**Results of a calculation of work function and surface energy for films that contain scandium**

For this numerical experiment the work function and surface energy of 18 films that contain scandium were calculated with r2SCAN, using VASP, and the results are collected in the following table.

| crystal | crystal structure | film | work function (eV) | surface energy (J/m²) |
|---|---|---|---|---|
| ScTi2N3(010) | Immm | 6.4 Å | 2.54 | 1.43 |
| YScN2(100) | P4/nmm | 5.0 Å | 2.97 | 2.83 |
| MgSc2N(11-20) | P6_3/mmc | 8.0 Å | 3.28 | 1.38 |
| Sc3AuRu2(101) | P4/mmm | 12.3 Å | 3.33 | 2.11 |
| Sc2Al(10-10) | P6_3/mmc | 4.2 Å | 3.46 | 1.55 |
| ScOs2(10-10) | P6_3/mmc | 8.9 Å | 3.67 | 2.62 |
| Sc2PtIr(110) | P4/mmm | 4.5 Å | 3.69 | 1.52 |
| YSc4N5(100) | C2/m | 4.7 Å | 3.72 | 3.44 |
| LiSc2Pt(110) | Heusler | 9.2 Å | 3.78 | 1.37 |
| Y4ScAs5(001) | I4/m | 8.5 Å | 3.83 | 0.73 |
| ScZrGa2Ge2(010) | Amm2 | 5.8 Å | 3.83 | 1.25 |
| MgSc(110) | CsCl type | 15.1 Å | 3.86 | 1.18 |
| ScSn3(0001) | P6_3/mmc | 8.4 Å | 3.86 | 0.37 |
| ScGa3C3(11-20) | P-6m2 | 5.1 Å | 3.88 | 0.78 |
| Sc3CoC4(100) | Immm | 8.5 Å | 3.98 | 2.40 |
| ScWO4(010) | Cmmm | 6.9 Å | 4.46 | 0.76 |
| ScCu2N2Cl(11-20) | P-6m2 | 4.8 Å | 4.75 | 0.70 |
| ScCu2IN2(11-20) | P-6m2 | 4.8 Å | 4.79 | 0.60 |

Of all the crystals listed, ScCu2IN2(11-20) shows the largest work function (4.79 eV) and ScTi2N3(010) the smallest (2.54 eV). The work function and the surface energy broadly move in opposite directions, so that crystals whose work function is larger usually have a lower surface energy. One pair that departs from this trend is YSc4N5(100) and ScTi2N3(010). Although the work function of YSc4N5(100) is larger (3.72 eV compared with 2.54 eV), its surface energy of 3.44 J/m² is higher than the 1.43 J/m² found for ScTi2N3(010). A close match in work function between YSc4N5(100) and LiSc2Pt(110), 3.72 eV compared with 3.78 eV, does not carry over to the surface energy, which is 3.44 J/m² for the former and 1.37 J/m² for the latter.